For 7 crystals of space group Pm I ran rev-vdW-DF2 calculations in CP2K. The table shows the resulting density, Young's modulus and band gap.

\begin{tabular}{lrrr}
\hline
crystal & density (g/cm³) & Young's modulus (GPa) & band gap (eV) \\
\hline
CsSrBr2Cl & 3.43 & 24.0 & 4.2 \\
Ge4Se3S & 4.91 & 46.0 & 0.9 \\
Ge4TeSe2S & 5.02 & 39.9 & 0.7 \\
Ge2Sn2TeSe3 & 5.50 & 39.4 & 0.4 \\
Ge2SeS & 4.69 & 63.7 & 0.3 \\
Si3Sn4C & 5.14 & 58.2 & 0.0 \\
TaSnSe2S2 & 5.92 & 48.2 & 0.0 \\
\hline
\end{tabular}

Crystals with a higher Young's modulus mostly have a smaller band gap, though not in every case. I'd point to Ge4Se3S and Ge2Sn2TeSe3 as one exception. The Young's modulus is 46.0 GPa for Ge4Se3S and 39.4 GPa for Ge2Sn2TeSe3, while the band gap is 0.9 eV for Ge4Se3S and 0.4 eV for Ge2Sn2TeSe3, so the band gap of Ge4Se3S is larger despite its higher Young's modulus. The Young's modulus ranges from 24.0 GPa for CsSrBr2Cl up to 63.7 GPa for Ge2SeS.